Calculations with PET-OMat-S in UPET supply the Poisson's ratio, bulk modulus, Young's modulus and lattice parameter a of the 14 crystals of space group Fm-3m that contain fluorine shown below.

| crystal | Poisson's ratio | bulk modulus (GPa) | Young's modulus (GPa) | a (Å) |
|---|---|---|---|---|
| Cs2NaBiF6 | 0.28 | 30 | 39.94 | 9.3355 |
| Rb2KScF6 | 0.31 | 32 | 36.47 | 9.1781 |
| Cs2NaInF6 | 0.28 | 33 | 43.37 | 9.0643 |
| Cs2SiF6 | 0.34 | 17 | 16.13 | 9.0520 |
| Cs2TlNiF6 | 0.29 | 48 | 58.75 | 9.0129 |
| RbKCd2F6 | 0.32 | 55 | 57.95 | 8.9712 |
| BaMnF6 | 0.35 | 43 | 38.21 | 8.8818 |
| Cs2NaCoF6 | 0.30 | 36 | 42.26 | 8.7724 |
| K2InCoF6 | 0.33 | 57 | 58.99 | 8.6703 |
| RbKCu2F6 | 0.31 | 71 | 82.74 | 8.2149 |
| CaMnF6 | 0.31 | 60 | 68.89 | 8.2059 |
| HfCoF6 | 0.33 | 81 | 84.74 | 8.1014 |
| CoSnF6 | 0.32 | 77 | 84.96 | 8.0860 |
| MgMnF6 | 0.28 | 77 | 102.32 | 7.6764 |

The values of bulk modulus lie between 17 GPa, found for Cs2SiF6, and 81 GPa, found for HfCoF6. As a rule, the bulk modulus and the Young's modulus rise together in this table, although individual crystals may depart from this.

Compare BaMnF6 and Cs2NaInF6: the bulk modulus is higher for BaMnF6 (43 GPa against 33 GPa), whereas the Young's modulus of BaMnF6 is lower (38.21 GPa against 43.37 GPa). This does not follow the tendency. Of the crystals listed, 5 contain caesium. Their mean bulk modulus is 33 GPa, compared with 61 GPa for the others.